**Table of calculated elastic constant C33, transverse speed of sound and elastic constant C12 for crystals of space group P3m1**

The following table summarizes the elastic constant C33, transverse speed of sound and elastic constant C12 calculated for 12 crystals of space group P3m1, where every calculation used SevenNet-l3i5 in SevenNet 0.13.0.

<table>
<tr><th>crystal</th><th>C33 (GPa)</th><th>transverse speed of sound (km/s)</th><th>C12 (GPa)</th></tr>
<tr><td>AlGa3In2Sb6</td><td>56.2</td><td>1.725</td><td>22.63</td></tr>
<tr><td>LaLuSO2</td><td>39.9</td><td>1.797</td><td>64.03</td></tr>
<tr><td>Ta2VCN2</td><td>761.3</td><td>3.373</td><td>233.01</td></tr>
<tr><td>FeNiPt</td><td>358.4</td><td>2.040</td><td>168.52</td></tr>
<tr><td>TaNbN</td><td>390.2</td><td>2.743</td><td>175.52</td></tr>
<tr><td>Mn4Hg2TeSe5</td><td>49.0</td><td>1.298</td><td>43.84</td></tr>
<tr><td>ZrHfCN</td><td>465.6</td><td>3.514</td><td>154.70</td></tr>
<tr><td>Al7Co4Ni3</td><td>246.5</td><td>2.755</td><td>114.24</td></tr>
<tr><td>TiGeC2</td><td>237.6</td><td>3.526</td><td>121.67</td></tr>
<tr><td>Y2Sc3AlN6</td><td>364.9</td><td>4.651</td><td>123.64</td></tr>
<tr><td>Zn4TeSe3</td><td>100.0</td><td>1.892</td><td>42.86</td></tr>
<tr><td>HfWCN</td><td>403.9</td><td>2.690</td><td>234.13</td></tr>
</table>

Among the crystals in the table, Y2Sc3AlN6 has the highest transverse speed of sound (4.651 km/s), whereas Mn4Hg2TeSe5 has the lowest (1.298 km/s). Across the table, the elastic constant C33 generally follows the transverse speed of sound: where the transverse speed of sound is higher, the elastic constant C33 is usually higher too. Not all pairs follow the trend. For TiGeC2, the transverse speed of sound is higher than for HfWCN (3.526 km/s against 2.690 km/s), while the elastic constant C33 of TiGeC2 (237.6 GPa) is lower than that of HfWCN (403.9 GPa). For the 5 crystals that contain nitrogen, the mean transverse speed of sound amounts to 3.394 km/s, whereas the other crystals have a mean of 2.148 km/s.